Below are calculated values of the surface energy, work function and density of states near the Fermi level for 14 films with (110) faces, obtained with PBEsol in Quantum ESPRESSO.

```
crystal         crystal structure    film  surface energy (J/m²)  work function (eV)  DOS within 0.2 eV of the Fermi level (states/eV per atom)
Au(110)                       fcc   8.7 Å                   1.26                 5.1                                                        0.3
Al3CoPtIr(110)               P4mm   6.1 Å                   2.16                 5.0                                                        0.7
TaVRu2(110)                P4/mmm   8.3 Å                   2.94                 4.8                                                        1.1
MnAlNi2(110)              Heusler   8.1 Å                   2.02                 4.8                                                        0.6
MnNi(110)               CsCl type   8.1 Å                   2.04                 4.7                                                        0.6
FePd(110)                  P4/mmm   7.6 Å                   2.20                 4.7                                                        1.0
W2MoSi6(110)               I4/mmm   4.5 Å                   2.47                 4.5                                                        0.7
Co(110)                       fcc   7.4 Å                   2.90                 4.5                                                        1.1
GaBi(110)             zinc blende   6.7 Å                   0.43                 4.3                                                        0.2
Ti4CuAg(110)               P4/mmm   6.2 Å                   2.16                 4.0                                                        1.8
LiPd(110)               CsCl type   8.3 Å                   1.18                 3.9                                                        0.4
TiNbCN(110)                P4/mmm   4.3 Å                   1.68                 3.1                                                        0.4
ZrTi2CN2(110)                I4mm   4.4 Å                   1.70                 2.7                                                        0.5
HfTiN2(110)                P4/mmm  10.9 Å                   1.52                 2.5                                                        0.4
```

On the whole, crystals with a higher surface energy also tend to have a higher density of states near the Fermi level, although the trend is not without exceptions. W2MoSi6(110) and Ti4CuAg(110) go against this tendency: with a surface energy of 2.47 J/m², W2MoSi6(110) exceeds Ti4CuAg(110) (2.16 J/m²) in this respect, yet its density of states near the Fermi level, 0.7 states/eV per atom, is lower than that of Ti4CuAg(110), 1.8 states/eV per atom. Of all the crystals listed, TaVRu2(110) has the highest surface energy (2.94 J/m²) and GaBi(110) the lowest (0.43 J/m²).